Crystals of space group F-43m that contain platinum, calculated elastic constant C11, Young's modulus and volume per atom

Calculations with PBEsol in the unnamed plane-wave code gave the elastic constant C11, Young's modulus and volume per atom of 8 crystals of space group F-43m that contain platinum, which are listed here.

| crystal | C11 (GPa) | Young's modulus (GPa) | volume per atom (Å³) |
|---|---|---|---|
| PtTeS | 66 | 57.35 | 24.7 |
| ScInPdPt | 168 | 104.82 | 17.1 |
| Fe2PtSn | 186 | 91.88 | 14.6 |
| TiAlCuPt | 195 | 122.55 | 14.1 |
| GaAgPtRu | 238 | 131.76 | 14.7 |
| AlAgPtRu | 240 | 153.55 | 14.6 |
| MnAlFePt | 272 | 225.78 | 12.7 |
| TiCu4Pt | 303 | 205.97 | 12.5 |

The highest elastic constant C11 in the table belongs to TiCu4Pt, at 303 GPa. The lowest elastic constant C11 belongs to PtTeS, at 66 GPa. As a rule, though with exceptions, the crystals with a higher Young's modulus also have a higher elastic constant C11. The tendency does not hold for ScInPdPt and Fe2PtSn. The Young's modulus of ScInPdPt is higher, 104.82 GPa against 91.88 GPa, but its elastic constant C11, 168 GPa, is lower than that of Fe2PtSn, 186 GPa.